Below are calculated Fermi velocity and density of states near the Fermi level for 6 crystals that contain nitrogen. Method: PBE, program: SIESTA. Before these calculations, the structures had been relaxed with PBEsol. No calculation is behind the mean atomic mass. It is read off the formula.

| crystal | mean atomic mass (u) | mean Fermi velocity (×10⁵ m/s) | DOS within 0.2 eV of the Fermi level (states/eV per atom) |
|---|---|---|---|
| NbVCN (P3m1) | 42.47 | 2.82 | 0.64 |
| HfTiCN (P3m1) | 63.09 | 3.22 | 0.55 |
| TaVCN (R3m) | 64.48 | 4.75 | 0.42 |
| TaNbCN (R3m) | 74.97 | 7.92 | 0.29 |
| AlWN2 (R-3m) | 59.71 | 6.87 | 0.25 |
| Hf2CN (R-3m) | 95.75 | 9.31 | 0.22 |

As a rule, though with exceptions, the Fermi velocity is lower where the density of states near the Fermi level is higher. TaNbCN and AlWN2 go against this. TaNbCN has the higher density of states near the Fermi level of the two (0.29 states/eV per atom against 0.25 states/eV per atom), yet its Fermi velocity is higher: 7.92 ×10⁵ m/s against 6.87 ×10⁵ m/s. Of all the crystals here, Hf2CN has the lowest density of states near the Fermi level, 0.22 states/eV per atom, and NbVCN the highest, 0.64 states/eV per atom.